Table of degree of spin polarisation near the Fermi level, density of states near the Fermi level and net spin moment per atom for crystals that contain scandium

For 6 crystals that contain scandium, the table gives the degree of spin polarisation near the Fermi level, density of states near the Fermi level and net spin moment per atom as calculated with LDA in VASP 6.6.1. PBE supplies the relaxed structures on which these calculations rest. The formula fixes the mean atomic mass, so no calculation enters it.

| crystal | degree of spin polarisation (%) | mean atomic mass (u) | DOS within 0.2 eV of the Fermi level (states/eV per atom) | net moment per atom (μB) |
|---|---|---|---|---|
| Sc2Mn2N3Cl3 (P-6m2) | 71.67 | 35 | 0.228 | 0.68 |
| Sc2CuPbO6 (P-6m2) | 11.28 | 46 | 0.340 | 0.01 |
| La2ScFeO6 (P4/mmm) | 77.66 | 47 | 0.425 | 0.22 |
| Sc2CoRuO6 (C2/m) | 83.16 | 35 | 0.519 | 0.30 |
| ScTaFeCo (P4mm) | 12.81 | 85 | 0.901 | 0.16 |
| Y4MgScFe2 (R-3m) | 42.37 | 67 | 1.607 | 0.24 |

We find the highest degree of spin polarisation near the Fermi level for Sc2CoRuO6, at 83.16 %, and the lowest degree of spin polarisation near the Fermi level for Sc2CuPbO6, at 11.28 %. Crystals with a larger net spin moment per atom mostly have a higher degree of spin polarisation near the Fermi level as well. The tendency fails for Sc2Mn2N3Cl3 against La2ScFeO6: the net spin moment per atom of Sc2Mn2N3Cl3 is larger (0.68 μB versus 0.22 μB), and still its degree of spin polarisation near the Fermi level is lower (71.67 % versus 77.66 %).